Outward shift of the neighbours and maximum shift of a host atom in point defects in crystals that contain germanium

I ran Tersoff calculations in LAMMPS for 14 point defects in crystals that contain germanium, and the table collects the resulting outward shift of the neighbours and maximum shift of a host atom.

```
crystal,crystal structure,defect,mean outward shift of neighbours (Å),max. shift of a host atom (Å)
Si9Ge,R3m,"Ge-on-Si antisite (site 3 of 9), cell of 30 atoms",0.0,0.04
Si2Ge,C2/m,"Ge-on-Si antisite (site 4 of 4), cell of 24 atoms",0.0,0.03
Si3Ge7,R3m,"Ge vacancy (site 5 of 7), cell of 39 atoms",0.1,0.11
SiGe5,Imm2,"Si-on-Ge antisite (next to 2 Ge and 2 Si), −0.75% biaxial strain in the (001) plane, cell of 54 atoms",0.0,0.03
Si5Ge,Cmc2_1,"Si vacancy (site 2 of 5), cell of 35 atoms",0.3,0.39
SiGe7,P-4m2,"Ge vacancy (site 3 of 4), cell of 31 atoms",0.1,0.10
SiGe3,P3m1,"Si vacancy (site 1 of 3), cell of 35 atoms",0.2,0.18
Si11Ge,Pmm2,"Si vacancy (site 6 of 7), cell of 23 atoms",0.2,0.27
Si3Ge5,Cm,"Ge vacancy (site 2 of 5), cell of 31 atoms",0.1,0.16
Si7Ge,C2/m,"Si vacancy (site 2 of 5), cell of 31 atoms",0.2,0.24
SiGe,I-4m2,"Ge vacancy (next to 4 Ge), cell of 29 atoms",0.1,0.09
SiGe2,Pmn2_1,"Si vacancy (site 1 of 2), cell of 23 atoms",0.2,0.18
Si3Ge,P3m1,"Ge vacancy, cell of 35 atoms",0.2,0.22
Si5Ge3,Cmm2,"Si-on-Ge antisite (next to 1 Ge and 3 Si), cell of 32 atoms",0.0,0.04
```

The maximum shift of a host atom and the outward shift of the neighbours largely move in step: the larger the one, the larger the other, as a rule.